# Calculated mean nearest-neighbour distance and maximum zone-centre phonon frequency without LO shift of crystals of space group I4/mmm

For 11 crystals of space group I4/mmm, the mean nearest-neighbour distance and maximum zone-centre phonon frequency without LO shift given below were calculated with r2SCAN using VASP 6.6.1.

```json
[
  {"crystal": "MgIn2", "mean nearest-neighbour distance (Å)": 3.1555, "max. phonon at Γ, no LO shift (cm⁻¹)": 187},
  {"crystal": "Zr2Au", "mean nearest-neighbour distance (Å)": 2.9851, "max. phonon at Γ, no LO shift (cm⁻¹)": 217},
  {"crystal": "ZrAu2", "mean nearest-neighbour distance (Å)": 2.9134, "max. phonon at Γ, no LO shift (cm⁻¹)": 185},
  {"crystal": "MnAu2", "mean nearest-neighbour distance (Å)": 2.7773, "max. phonon at Γ, no LO shift (cm⁻¹)": 177},
  {"crystal": "NbAl3", "mean nearest-neighbour distance (Å)": 2.7088, "max. phonon at Γ, no LO shift (cm⁻¹)": 367},
  {"crystal": "La2TeO2", "mean nearest-neighbour distance (Å)": 2.6258, "max. phonon at Γ, no LO shift (cm⁻¹)": 416},
  {"crystal": "ThRu2Ge2", "mean nearest-neighbour distance (Å)": 2.6120, "max. phonon at Γ, no LO shift (cm⁻¹)": 285},
  {"crystal": "Sr2MoO4", "mean nearest-neighbour distance (Å)": 2.1350, "max. phonon at Γ, no LO shift (cm⁻¹)": 685},
  {"crystal": "LaB2", "mean nearest-neighbour distance (Å)": 1.9332, "max. phonon at Γ, no LO shift (cm⁻¹)": 1120},
  {"crystal": "Cu2CN2", "mean nearest-neighbour distance (Å)": 1.5872, "max. phonon at Γ, no LO shift (cm⁻¹)": 1999},
  {"crystal": "MgN2", "mean nearest-neighbour distance (Å)": 1.5506, "max. phonon at Γ, no LO shift (cm⁻¹)": 1533}
]
```

As the mean nearest-neighbour distance increases, the maximum zone-centre phonon frequency without LO shift tends to decrease. Take MgIn2 and MnAu2. The mean nearest-neighbour distance of MgIn2 is larger, 3.1555 Å against 2.7773 Å, but its maximum zone-centre phonon frequency without LO shift, 187 cm⁻¹, is higher than that of MnAu2, 177 cm⁻¹. Of all entries, the highest maximum zone-centre phonon frequency without LO shift belongs to Cu2CN2 (1999 cm⁻¹) and the lowest maximum zone-centre phonon frequency without LO shift to MnAu2 (177 cm⁻¹).